## Computed volume per atom and density across crystals that contain germanium

Collected here are the volume per atom and density of 9 crystals that contain germanium, as obtained from LDA calculations in CP2K. Derived from the formula alone, the mean atomic mass is not a calculated result.

\begin{tabular}{lrrrr}
\hline
crystal & structure & volume per atom (Å³) & mean atomic mass (u) & density (g/cm³) \\
\hline
SiGe & P3m1 & 20.58 & 50.4 & 4.06 \\
Ti4Co7Ge6 & Im-3m & 12.33 & 61.2 & 8.24 \\
Si2GeSn2 & R3m & 25.09 & 73.2 & 4.85 \\
GeO & rock salt & 12.63 & 44.3 & 5.83 \\
Si2Ge & I-4m2 & 20.24 & 42.9 & 3.52 \\
Mg3SiGe2N6 & C2/m & 8.93 & 27.5 & 5.12 \\
Ge6Sn2TeSe7 & Pm & 23.17 & 84.6 & 6.06 \\
GeSO & P4/nmm & 13.01 & 40.2 & 5.14 \\
MgGeAs2 & I-42d & 23.99 & 61.7 & 4.27 \\
\hline
\end{tabular}

- With 25.09 Å³, Si2GeSn2 shows the largest volume per atom of the set, whereas Mg3SiGe2N6, at 8.93 Å³, shows the smallest volume per atom.
- A tendency can be seen for the volume per atom to be larger in crystals whose mean atomic mass is higher.
- Against this trend, Ti4Co7Ge6 has a higher mean atomic mass than Si2Ge (61.2 u and 42.9 u), but a volume per atom that is smaller, 12.33 Å³ as opposed to 20.24 Å³.